Listed are 8 films with (001) faces with their band gap and electron affinity, as calculated with r2SCAN in GPAW.

| crystal | crystal structure | film | band gap (eV) | electron affinity (eV) |
|---|---|---|---|---|
| C(001) | Ia-3 | 6.7 Å, H-capped | 3.038 | 0.64 |
| AlN(001) | rock salt | 6.1 Å | 3.710 | 1.29 |
| Ge(001) | diamond | 4.3 Å, H-capped | 2.600 | 3.02 |
| AlAs(001) | Pa-3 | 7.0 Å | 2.045 | 3.81 |
| CsI3(001) | Pnma | 5.2 Å | 2.329 | 3.94 |
| NbInO4(001) | P2/c | 5.1 Å | 3.111 | 4.09 |
| LuVO4(001) | I4_1/a | 8.2 Å | 2.922 | 4.84 |
| GeO2(001) | P4_12_12 | 12.6 Å | 2.769 | 5.59 |

The band gap varies without clear regard to the electron affinity. Of the crystals listed, AlN(001) has the largest band gap (3.710 eV) and AlAs(001) the smallest band gap (2.045 eV).